The table below gives the density of states near the Fermi level, mean nearest-neighbour distance and density for 11 crystals that contain gallium. All numbers come from PBE+D4 calculations run in CP2K.

| crystal | structure | DOS within 0.2 eV of the Fermi level (states/eV per atom) | mean nearest-neighbour distance (Å) | density (g/cm³) |
|---|---|---|---|---|
| GaInAs2 | R-3m | 0.55 | 2.713 | 6.65 |
| GaS | rock salt | 0.41 | 2.599 | 4.82 |
| NaGaCuS3 | Imm2 | 0.39 | 2.377 | 3.86 |
| GaP | NiAs type | 0.36 | 2.558 | 5.00 |
| GaS | NiAs type | 0.30 | 2.615 | 4.76 |
| GaIn3Bi4 | Pmm2 | 0.29 | 3.096 | 8.97 |
| Al2Ga2AsN3 | P3m1 | 0.17 | 1.999 | 4.87 |
| GaBSbN | P3m1 | 0.13 | 1.862 | 5.92 |
| Ga4As3N | P3m1 | 0.08 | 2.272 | 5.37 |
| Ga2PN | P3m1 | 0.08 | 2.075 | 4.89 |
| Ga3AsN2 | Imm2 | 0.05 | 2.041 | 5.91 |

In most cases, a higher density of states near the Fermi level goes with a larger mean nearest-neighbour distance. Comparing GaS (rock salt) and GaIn3Bi4 shows an exception. The density of states near the Fermi level is higher for GaS (rock salt) (0.41 states/eV per atom) than for GaIn3Bi4 (0.29 states/eV per atom). The mean nearest-neighbour distance, however, is smaller for GaS (rock salt) (2.599 Å) than for GaIn3Bi4 (3.096 Å). GaInAs2 has a density of states near the Fermi level of 0.55 states/eV per atom. This is the highest density of states near the Fermi level in the table. Ga3AsN2 has the lowest density of states near the Fermi level, at 0.05 states/eV per atom.